The table below lists the net spin moments per atom of 11 crystals of four elements, calculated with r2SCAN in VASP. With PBE+U, the crystal structures had been relaxed prior to the calculations reported here. The column of mean atomic mass derives from the chemical formula rather than from the calculations.

\begin{tabular}{lrrr}
\hline
crystal & structure & mean atomic mass (u) & net moment per atom (μB) \\
\hline
Sr2VP2O9 & Cc & 30.87 & 0.07 \\
Tl2Fe2Ge2O7 & Ama2 & 59.82 & 0.00 \\
Ba2NiPdF9 & P2\_1 & 46.98 & 0.00 \\
NaV5MoO15 & Cm & 27.89 & 0.09 \\
HfNb2MnO8 & P2 & 45.60 & 0.00 \\
BaFe4PbO8 & Imm2 & 49.71 & 0.00 \\
Li3TiNi3O8 & C2/c & 24.85 & 0.20 \\
Rb2NaMnF6 & I4/mmm & 36.29 & 0.40 \\
SrCr4Ni3O12 & Im-3 & 33.18 & 0.10 \\
NaZrCoF7 & Cmcm & 30.61 & 0.30 \\
La2MnPtO6 & P2\_1/c & 62.38 & 0.00 \\
\hline
\end{tabular}

Split by whether they contain sodium, the crystals give mean values of net spin moment per atom of 0.26 μB for the 3 that do and 0.05 μB for those that do not. Crystals with a larger net spin moment per atom mostly have a lower mean atomic mass. One case against the tendency: Rb2NaMnF6, with a larger net spin moment per atom than NaV5MoO15 (0.40 μB against 0.09 μB), has a mean atomic mass of 36.29 u, which is higher than the 27.89 u of NaV5MoO15.